The table holds net spin moment per atom and ionisation energy for 6 films with (010) faces. The values come from r2SCAN calculations run in the unnamed code. Relaxation of the structures was done first, with PBEsol.

| crystal | crystal structure | film | net moment per atom (μB) | ionisation energy (eV) |
|---|---|---|---|---|
| Sr3Fe2O5(010) | Immm | 3.8 Å | 0.800 | 2.48 |
| Na2CeYSe4(010) | C2/m | 4.2 Å | 0.125 | 4.04 |
| RbCuBr3(010) | Pbcn | 6.1 Å | 0.200 | 5.32 |
| ZrVSe4(010) | Pc | 6.3 Å | 0.167 | 5.66 |
| Na2MnCl4(010) | Pbam | 17.6 Å | 0.714 | 5.71 |
| TiVO4(010) | Pc | 9.1 Å | 0.167 | 5.71 |

Ionisation energy does not follow net spin moment per atom in any clear way across these crystals. Of all entries, Sr3Fe2O5(010) has the largest net spin moment per atom, at 0.800 μB, and Na2CeYSe4(010) the smallest, at 0.125 μB.